# Work function and density of states near the Fermi level of films with (11-20) faces

Below are 9 films with (11-20) faces, each with its work function and density of states near the Fermi level as calculated with PBEsol in VASP. Structure relaxation was done separately, with PBE.

```
crystal	crystal structure	film	work function (eV)	DOS within 0.2 eV of the Fermi level (states/eV per atom)
HfNbC2(11-20)	P-6m2	9.6 Å	3.7	0.617
VN(11-20)	WC type	8.2 Å	4.2	0.655
CdCu2Sn(11-20)	P-6m2	4.2 Å	4.3	0.680
Al4CoRu(11-20)	R-3m	8.1 Å	4.5	0.621
CoNiRu(11-20)	P3m1	6.5 Å	4.6	1.537
Ni2AsI(11-20)	P-6m2	5.6 Å	4.8	0.693
TiInAs2(11-20)	P3m1	4.2 Å	4.9	0.752
CoNiAs2(11-20)	P-3m1	5.4 Å	4.9	0.805
CdNiSe2(11-20)	R3m	4.1 Å	5.2	0.750
```

The work function ranges from 3.7 eV for HfNbC2(11-20) up to 5.2 eV for CdNiSe2(11-20). Crystals with a higher density of states near the Fermi level mostly have a larger work function too. CoNiRu(11-20) and CdNiSe2(11-20) go against this. CoNiRu(11-20) has the higher density of states near the Fermi level, 1.537 states/eV per atom to 0.750 states/eV per atom, while its work function of 4.6 eV is smaller than the 5.2 eV of CdNiSe2(11-20).